Using SevenNet-0 in SevenNet 0.13.0, density, formation energy and mean nearest-neighbour distance were calculated for 10 crystals of space group P4/mmm, and the table gives the results. Only the formula is needed for the mean atomic mass, so this column is not a calculated result.

```
crystal,density (g/cm³),formation energy (eV/atom),mean atomic mass (u),mean nearest-neighbour distance (Å)
Sn2Pb2TeSe3,6.9,-0.446,127.0,3.122
NaAgCl2,3.7,-1.208,50.4,2.786
TiNbPb2O6,8.1,-2.149,65.1,2.162
Ba2SnPbO6,7.4,-1.973,69.7,2.286
LiZr2GaO6,4.3,-2.115,35.5,2.215
Ca2TaTlO6,6.5,-2.206,56.1,2.166
Ba2ZrHfO6,7.0,-3.345,64.0,2.279
ScFe2CuS4,4.5,-0.487,43.6,2.362
TaAl5CuMo,6.5,-0.230,59.4,2.715
Sr2TiRuO6,5.6,-2.489,42.0,2.124
```

Crystals with a larger mean nearest-neighbour distance mostly have a higher formation energy as well, though not without exceptions. Compare Ba2ZrHfO6 with TiNbPb2O6: Ba2ZrHfO6 has the larger mean nearest-neighbour distance, 2.279 Å against 2.162 Å, and still its formation energy (-3.345 eV/atom) is lower than that of TiNbPb2O6 (-2.149 eV/atom). The mean nearest-neighbour distance hardly separates Ba2SnPbO6 (2.286 Å) from Ba2ZrHfO6 (2.279 Å). Their formation energy, however, does: -1.973 eV/atom for Ba2SnPbO6 and -3.345 eV/atom for Ba2ZrHfO6. Of the crystals in the table, Sn2Pb2TeSe3 has the largest mean nearest-neighbour distance, 3.122 Å, and Sr2TiRuO6 the smallest mean nearest-neighbour distance, 2.124 Å.